# Crystals that contain cobalt and their calculated volume per atom and degree of spin polarisation near the Fermi level

These 11 crystals that contain cobalt are listed with their volume per atom and degree of spin polarisation near the Fermi level, which we calculated with PBEsol in VASP 6.6.1. Unlike the other columns, the mean atomic mass is fixed by the formula rather than calculated.

| crystal | structure | mean atomic mass (u) | volume per atom (Å³) | degree of spin polarisation (%) |
|---|---|---|---|---|
| CoNi3 | Cmmm | 59 | 10.371 | 77 |
| Co2Pd | Immm | 75 | 11.942 | 75 |
| GdMgCo4 | F-43m | 70 | 13.801 | 68 |
| CoCu3 | Pmmm | 62 | 11.112 | 63 |
| AlCoCuIr | F-43m | 85 | 12.239 | 60 |
| Co7Ni | Pmm2 | 59 | 10.322 | 60 |
| Mg2Co | CdI2 type | 36 | 16.534 | 48 |
| Co8PN | P-42m | 52 | 11.144 | 28 |
| Co3Ir | P4/mmm | 92 | 11.359 | 18 |
| Al4CoNiPt2 | I4mm | 77 | 13.055 | 10 |
| MnCo | Cmmm | 57 | 10.725 | 7 |

The highest degree of spin polarisation near the Fermi level belongs to CoNi3, at 77 %, and the lowest degree of spin polarisation near the Fermi level to MnCo, at 7 %. Sorting by volume per atom does not put the degree of spin polarisation near the Fermi level in any recognisable order. Same volume per atom roughly, 11.112 Å³ for CoCu3 and 11.144 Å³ for Co8PN, but a clear gap in degree of spin polarisation near the Fermi level, 63 % against 28 %.